# Results for point defects in crystals that contain sulfur: maximum shift of a host atom, defect formation energy and maximum gap near the Fermi level

The table below lists the maximum shift of a host atom, defect formation energy and maximum gap near the Fermi level of 9 point defects in crystals that contain sulfur, calculated with PBEsol in the unnamed code.

| crystal | crystal structure | defect | max. shift of a host atom (Å) | defect formation energy (eV) | max. gap near the Fermi level (eV) |
|---|---|---|---|---|---|
| PtS | P4_2/mmc | S-on-Pt antisite, −0.75% biaxial strain in the (001) plane, cell of 32 atoms | 0.1 | 0.407 | 0.6 |
| Mg2SeS | R3m | Se-on-S antisite (site 2 of 2), cell of 32 atoms | 0.1 | 0.396 | 2.7 |
| TiCdCu2S4 | I-42m | Cd-on-Cu antisite, cell of 32 atoms | 0.2 | 0.323 | 0.8 |
| MgPb5Se4S2 | P-1 | Se-on-Pb antisite (next to 2 S and 4 Se), cell of 36 atoms | 0.3 | 1.966 | 0.4 |
| Zn2Cd3TeS4 | I-4m2 | Te-on-Zn antisite, cell of 30 atoms | 0.4 | 2.939 | 0.7 |
| Zn3Cd4SeS6 | R3m | S vacancy (site 5 of 6), cell of 41 atoms | 0.7 | 3.786 | 0.7 |
| Fe2TeSO8F2 | C2 | O interstitial, cell of 29 atoms | 1.1 | 1.779 | 0.6 |
| BaZrS3 | Pnma | Zr vacancy, cell of 39 atoms | 1.9 | 6.836 | 0.7 |
| CaLa2S4 | I-42d | La interstitial, cell of 29 atoms | 2.9 | 3.725 | 1.7 |

- The defect formation energy and the maximum shift of a host atom tend to move together in this table, although not every pair of crystals follows the pattern.
- Not every pair fits. Take the Te-on-Zn antisite in Zn2Cd3TeS4 (defect formation energy 2.939 eV, maximum shift of a host atom 0.4 Å) and the O interstitial in Fe2TeSO8F2 (defect formation energy 1.779 eV, maximum shift of a host atom 1.1 Å): the Te-on-Zn antisite in Zn2Cd3TeS4 has the higher defect formation energy, yet its maximum shift of a host atom is smaller.
- Compare the S vacancy in Zn3Cd4SeS6 and the La interstitial in CaLa2S4. Their defect formation energy is almost equal, at 3.786 eV and 3.725 eV, while the maximum shift of a host atom is 0.7 Å for the S vacancy in Zn3Cd4SeS6 and 2.9 Å for the La interstitial in CaLa2S4.
- The defect formation energy ranges from 0.323 eV for the Cd-on-Cu antisite in TiCdCu2S4 to 6.836 eV for the Zr vacancy in BaZrS3.

The defects are neutral, and their energies are given for atoms exchanged with the pure elements.